# Calculated density and mean nearest-neighbour distance of crystals that contain chromium

The values in this table are calculated density and mean nearest-neighbour distance for 12 crystals that contain chromium, obtained with SevenNet-0 as implemented in SevenNet. The mean atomic mass is not a calculated result but follows from the formula.

| crystal | density (g/cm³) | mean atomic mass (u) | mean nearest-neighbour distance (Å) |
|---|---|---|---|
| CrAu3 (Cu3Au type) | 15.3 | 160.7 | 2.91 |
| CrFe8W3 (P3m1) | 12.1 | 87.5 | 2.43 |
| Ta3VCr2C6 (P3) | 10.0 | 64.2 | 2.01 |
| CrNi3 (P-6m2) | 8.6 | 57.0 | 2.49 |
| LuCrO3 (R-3c) | 8.3 | 55.0 | 2.02 |
| CrCoAs (P-62m) | 7.9 | 62.0 | 2.38 |
| LaYCr2O6 (P4/mmm) | 6.0 | 42.8 | 2.10 |
| Y2VCrO6 (P4/mmm) | 5.4 | 37.7 | 2.09 |
| CuCrO2 (R-3m) | 5.3 | 36.9 | 1.90 |
| CrSi2 (P6_222) | 5.0 | 36.1 | 2.47 |
| CrSi2 (I4/mmm) | 5.0 | 36.1 | 2.49 |
| Ca2TiCrO6 (P4/mmm) | 4.0 | 27.6 | 2.07 |

At 15.3 g/cm³, the density of CrAu3 is the highest in the table. The lowest is that of Ca2TiCrO6, at 4.0 g/cm³. Where the mean atomic mass is higher, the density is mostly higher too. The tendency does not hold for CrCoAs and CrNi3. Although the mean atomic mass of CrCoAs, 62.0 u, is higher than that of CrNi3, 57.0 u, its density of 7.9 g/cm³ is lower than the 8.6 g/cm³ of CrNi3. CrCoAs has the heavier atoms yet is the less dense of the two. Its atoms take up more room, with a volume per atom of 13.040 Å³ against 10.981 Å³ for CrNi3. Since density is mean atomic mass divided by volume per atom, this larger volume accounts for the lower density. The 5 crystals that contain oxygen have a mean density of 5.8 g/cm³, the others one of 9.1 g/cm³.